# Calculated elastic constant C12, elastic constant C11, formation energy and elastic constant C44 of crystals of four elements

Calculated values of elastic constant C12, elastic constant C11, formation energy and elastic constant C44 for 14 crystals of four elements follow. Method: PET-OMAD-S. Program: UPET.

```
crystal             C12 (GPa)  C11 (GPa)  formation energy (eV/atom)  C44 (GPa)
TiTaVC3 (I4mm)         213.04      509.0                       -0.73        136
LiPdRhBi (F-43m)       130.09       87.9                       -0.32         48
PdPtSnBi (P-6m2)        99.46      141.7                       -0.41         42
Y3Al2InN6 (P3m1)        95.96      191.2                       -1.10         16
LiMgRhSn (F-43m)        78.56      117.7                       -0.56         71
Sc2Pb2P2C (P-6m2)       57.36       81.3                       -0.14          9
Zn2GeSnP4 (I-4)         57.26      110.6                       -0.19         53
Cu2Ag2TeSe (P4mm)       53.19      107.1                        0.00          1
InTlSeS (P4/mmm)        45.15       72.2                       -0.34         14
TlAu3IN (P3m1)          41.61       53.1                        0.42          7
Zn3Be2Te3Se2 (R3m)      36.89       97.2                       -0.47         25
Mg8Te3Se4S (R-3m)       33.47      106.5                       -1.08         39
AlIn4Sb3As2 (R3m)       30.39       80.0                       -0.12         20
SnPb4Te4Se (R3m)        22.47       70.0                       -0.38         40
```

TiTaVC3 has the highest elastic constant C12 in the table (213.04 GPa), and SnPb4Te4Se has the lowest elastic constant C12 (22.47 GPa). A higher elastic constant C12 mostly goes with a higher elastic constant C11 in this table.

LiPdRhBi has a higher elastic constant C12 than Zn2GeSnP4 (130.09 GPa against 57.26 GPa). Its elastic constant C11 is nevertheless lower: 87.9 GPa against 110.6 GPa. Likewise, Sc2Pb2P2C has a higher elastic constant C12 than Mg8Te3Se4S (57.36 GPa, 33.47 GPa), and still its elastic constant C11 of 81.3 GPa is lower than the 106.5 GPa found for Mg8Te3Se4S. Averaged over the 5 crystals that contain selenium, the elastic constant C12 is 38.23 GPa. Averaged over the others, it is 89.30 GPa.